## Table of volume per atom, longitudinal speed of sound and Debye temperature for crystals of three elements

This table lists the volume per atom, longitudinal speed of sound and Debye temperature of 6 crystals of three elements, as calculated with RPBE in the unnamed code.

```
crystal          volume per atom (Å³)  longitudinal speed of sound (km/s)  elastic Debye temperature (K)
Mg3GaP (Pm-3m)                   24.0                                 5.2                            318
CdHg2S3 (P3m1)                   27.7                                 3.3                            180
CdHg2Te3 (P3m1)                  38.4                                 2.6                            136
CdHg2Se3 (P3m1)                  31.7                                 2.9                            153
Mg3GaN (Pm-3m)                   16.4                                 6.5                            507
Mg3GaC (Pm-3m)                   17.7                                 6.2                            462
```

Longitudinal speed of sound ranges from 2.6 km/s for CdHg2Te3 to 6.5 km/s for Mg3GaN. The order by Debye temperature and the order by longitudinal speed of sound are identical, without exception. Of the crystals in the table, 3 contain cadmium. Their mean longitudinal speed of sound is 2.9 km/s, while the remaining ones average 6.0 km/s. Calculated densities with RPBE are usually slightly too low, since the volumes come out slightly larger than measured.